For this exercise, 15 point defects in crystals that contain sulfur were calculated with PET-MAD-S 1.6+D3(BJ) in UPET 0.3.1, and the table gives their change in volume per atom and distance to the site's neighbours.

| crystal | crystal structure | defect | change in volume (%) | mean distance to neighbours (Å) |
|---|---|---|---|---|
| ZrHf3Se4S4 | P3m1 | Cl-doped, cell of 36 atoms | 0.19 | 2.71 |
| Cu2ZnSnS4 | I-4 | 20% Si | −2.05 | 2.16 |
| Mo2TeSe2S | P3m1 | Cl-doped, +1.6% biaxial strain in the (0001) plane, cell of 24 atoms | −0.87 | 2.47 |
| Sb4Se3S3 | Pm | 8.33% As | −0.23 | 2.68 |
| Al4Se3S | P3m1 | 25% Sn | 3.05 | 2.68 |
| CdHgSeS | R3m | Sb-doped, −3% biaxial strain in the (0001) plane, cell of 28 atoms | 2.30 | 2.69 |
| GeSeS | P3m1 | N-doped, cell of 27 atoms | −2.15 | 1.95 |
| Mo4Se3S5 | P3m1 | 20% As | 1.36 | 2.60 |
| HfSeS | P2_1/m | Cl-doped, cell of 24 atoms | 0.05 | 2.69 |
| Al2CS | R3m | 14.3% As | 1.67 | 2.37 |
| WMoSe2S2 | Pm | N-doped, cell of 24 atoms | −0.60 | 2.02 |
| Zn5HgSe3S3 | P3m1 | Mg-doped, cell of 36 atoms | 0.82 | 2.51 |
| WS2 | P6_3/mmc | V-doped, +2.4% biaxial strain in the (0001) plane, cell of 24 atoms | −0.35 | 2.38 |
| HfS2 | CdI2 type | I-doped, +1.6% biaxial strain in the (0001) plane, cell of 27 atoms | 2.89 | 2.95 |
| Cd6Se5S | P3m1 | As-doped, cell of 36 atoms | 0.01 | 2.55 |

Looking down the change in volume per atom column, the largest value belongs to Al4Se3S with 25% Sn (3.05 %) and the smallest to N-doped GeSeS (−2.15 %). If we order the crystals by change in volume per atom, the distance to the site's neighbours mostly increases along the list as well. A case that runs against it is Al2CS with 14.3% As, whose change in volume per atom of 1.67 % exceeds the −0.23 % of Sb4Se3S3 with 8.33% As, while its distance to the site's neighbours of 2.37 Å is smaller than the value for Sb4Se3S3 with 8.33% As, 2.68 Å. Another exception is found when we compare Al4Se3S with 25% Sn with Cl-doped ZrHf3Se4S4. The change in volume per atom of Al4Se3S with 25% Sn is larger, 3.05 % against 0.19 %, but its distance to the site's neighbours is smaller: 2.68 Å for Al4Se3S with 25% Sn and 2.71 Å for Cl-doped ZrHf3Se4S4.